# Calculated distance to the site's neighbours and gap between filled and empty levels of point defects in crystals that contain magnesium

For 10 point defects in crystals that contain magnesium, distance to the site's neighbours and gap between filled and empty levels were computed with the unnamed code at the r2SCAN level and are collected below.

```
crystal	crystal structure	defect	mean distance to neighbours (Å)	gap between filled and empty levels (eV)
MgI2	–	Zn-doped, sheet, cell of 36 atoms	2.874	3.292
Mg2GaCuSe4	I-42m	Cl-doped, cell of 40 atoms	2.696	0.376
MgGeO3	R-3	In-doped, cell of 40 atoms	2.205	0.000
MgO2	Pa-3	Ca-doped, cell of 48 atoms	2.279	4.589
Mg2SiO4	Cmc2_1	Ga-doped, cell of 42 atoms	1.974	0.000
KMgF3	cubic perovskite	Zn-doped, cell of 40 atoms	2.020	7.360
MgZn7O8	P3m1	P-doped, cell of 48 atoms	2.262	0.000
MgZnGe2O6	R3	N-doped, cell of 40 atoms	1.973	1.827
Mg3Zn2O5	Immm	In-doped, cell of 50 atoms	2.190	0.000
MgZnSe2	R-3m	Br-doped, cell of 52 atoms	2.891	0.000
```

The distance to the site's neighbours barely separates Ca-doped MgO2 (2.279 Å) from P-doped MgZn7O8 (2.262 Å), whereas the gap between filled and empty levels does (4.589 eV versus 0.000 eV). Across these crystals, gap between filled and empty levels does not follow distance to the site's neighbours in any evident way.